The table below lists the volumes per atom of 10 crystals of space group R-3m, as calculated with SevenNet-l3i5 in SevenNet. The mean atomic mass follows from the formula and is therefore not a calculated result.

| crystal | volume per atom (Å³) | mean atomic mass (u) |
|---|---|---|
| K2Pb3Bi | 36.89 | 151 |
| Pd3Bi2S2 | 21.25 | 114 |
| TaNb | 18.84 | 137 |
| NbCu | 15.85 | 78 |
| PtW | 15.81 | 189 |
| Ba2SrZr2Nb2O12 | 14.94 | 49 |
| InCuO2 | 14.19 | 53 |
| Al3Ni2 | 13.62 | 40 |
| FeNi4Pt2 | 12.72 | 97 |
| Sc2CO | 12.14 | 29 |

The volume per atom is largest for K2Pb3Bi, at 36.89 Å³, and smallest for Sc2CO, at 12.14 Å³. A tendency can be seen in the table: a higher mean atomic mass mostly comes with a larger volume per atom. An exception is PtW. Its mean atomic mass of 189 u exceeds the 114 u of Pd3Bi2S2, but its volume per atom, 15.81 Å³, is smaller than that of Pd3Bi2S2, 21.25 Å³.